## Single layers that contain iodine: computed band gap and electron affinity

The following band gap and electron affinity of 9 single layers that contain iodine were calculated with VASP 6.6.1 at the PBE+D3(BJ) level.

| crystal | band gap (eV) | electron affinity (eV) |
|---|---|---|
| MnPbI2Cl2 | 1.9 | 4.058 |
| MgHgI4 | 1.9 | 4.207 |
| SnPbI4 | 2.2 | 3.744 |
| YBiI6 | 3.1 | 3.401 |
| MgPb3I8 | 2.7 | 3.509 |
| SbI3 | 2.2 | 3.894 |
| InTeI | 1.3 | 4.433 |
| NaGeI3 | 2.8 | 3.169 |
| NiI2 | 0.3 | 4.853 |

As a rule, though not strictly, the band gap falls as the electron affinity rises in this table. YBiI6 and NaGeI3 go against this tendency: YBiI6 has the larger electron affinity (3.401 eV against 3.169 eV), yet its band gap is larger (3.1 eV against 2.8 eV). The electron affinity ranges from 3.169 eV for NaGeI3 to 4.853 eV for NiI2.